Below are 14 crystals that contain manganese with their formation energy and net spin moment per atom. The values come from calculations with PBE, run in VASP. Mean atomic mass is fixed by the formula. It is not an output of the calculations.

\begin{tabular}{lrrrr}
\hline
crystal & structure & formation energy (eV/atom) & mean atomic mass (u) & net moment per atom (μB) \\
\hline
ScMnAu4 & C2/m & -0.45 & 148.0 & 0.6 \\
La4Mn3Sb8 & P-4m2 & -0.66 & 113.0 & 0.3 \\
MnZn5Ir6C3 & Pmma & 0.17 & 104.7 & 0.0 \\
Cs2MnAs2 & Cmcm & -0.32 & 94.1 & 0.7 \\
Ba2Mn3Ge & Pmc2\_1 & 0.22 & 85.4 & 0.0 \\
LaMnNi4Sn & P6\_3/mmc & -0.24 & 78.2 & 0.5 \\
Mg2Mn2In7Ni11 & C2/m & -0.07 & 73.1 & 0.4 \\
ZrMnNi & Amm2 & -0.29 & 68.3 & 0.0 \\
V3Mn2Ga6 & Pmmn & -0.13 & 61.9 & 0.3 \\
MnFe2Co & P4/mmm & 0.04 & 56.4 & 1.9 \\
Sr4Mn3P5 & Amm2 & -0.57 & 55.8 & 0.0 \\
Zr2Mn4Si5 & Ibam & -0.59 & 49.3 & 0.0 \\
Mn6ZnSi4 & R-3m & -0.15 & 46.1 & 0.9 \\
TiMnZnO4 & Imma & -2.10 & 33.2 & 0.7 \\
\hline
\end{tabular}

The mean atomic mass varies without a clear pattern as the formation energy changes. The formation energy ranges from −2.10 eV/atom for TiMnZnO4 to 0.22 eV/atom for Ba2Mn3Ge.